**The distance to the site's neighbours and change in volume per atom of point defects in crystals that contain cobalt from calculation**

Below are the distance to the site's neighbours and change in volume per atom of 14 point defects in crystals that contain cobalt, all calculated with EAM using LAMMPS.

```
crystal    crystal structure                                              defect  mean distance to neighbours (Å)  change in volume (%)
ZrCo2            cubic Laves                          Fe-doped, cell of 24 atoms                           2.4441                −0.128
Fe4Co3Ni              P4/mmm                                            8.33% Cu                           2.4749                 0.423
Fe3Co4                  I4mm                                               5% Pd                           2.5170                 0.850
Co                       hcp  2.78% Ag, −1.2% biaxial strain in the (0001) plane                           2.5230                 0.878
Co2Cu3                  R-3m                                            12.5% Ni                           2.5314                −0.106
Fe2Co3Ni3               P4mm                                            16.7% Pt                           2.5328                 0.795
Co5Pd2                  R-3m                                               5% Ni                           2.5537                −0.088
FeCoNi                  I4mm                          Al-doped, cell of 27 atoms                           2.5552                 1.211
FeCo2Pt                 C2/m                                            12.5% Ni                           2.5568                −0.268
Ta2Co                 I4/mcm       25% Fe, −1% biaxial strain in the (001) plane                           2.5941                −0.076
Co3Ni3Pt2               Pmmm                                            16.7% Pd                           2.6017                 2.947
Co2Pd                   Immm                                              10% Ni                           2.6082                −0.133
FeCoNiPt                Pmmm                          Ag-doped, cell of 32 atoms                           2.6393                 1.824
CoPd                    P3m1                                              25% Fe                           2.6648                 0.307
```

The distance to the site's neighbours is largest for CoPd with 25% Fe (2.6648 Å) and smallest for Fe-doped ZrCo2 (2.4441 Å). Across the table, the change in volume per atom and the distance to the site's neighbours vary without a clear pattern between them. Averaged over the 3 crystals that contain palladium, the distance to the site's neighbours is 2.6089 Å. For the rest it is 2.5428 Å.